The band gaps given below for 10 crystals that contain sulfur come from calculations with WC in GPAW 26.7.0. Each structure was first relaxed with PBE, and these calculations started from the result. The mean atomic mass listed in the table is taken from the formula rather than from the calculations.

| crystal | structure | mean atomic mass (u) | band gap (eV) |
|---|---|---|---|
| Pb2TeS | R-3m | 143.51 | 0.5 |
| Pb2SeS | R-3m | 131.36 | 0.3 |
| Cd3SeS2 | P-3m1 | 80.05 | 0.0 |
| SnS | rock salt | 75.38 | 0.0 |
| Ga2TeS2 | I4_1md | 66.23 | 1.9 |
| SrIn2S4 | Cccm | 63.64 | 2.0 |
| Zn2SeS | P3m1 | 60.45 | 1.2 |
| Fe3Se2S | P6_3/mmc | 59.59 | 0.0 |
| Li4Sc2TaNbS8 | C2/m | 40.50 | 0.0 |
| SrAl2S4 | Cccm | 38.55 | 3.7 |

Within this table, the band gap and the mean atomic mass show no clear relation to each other.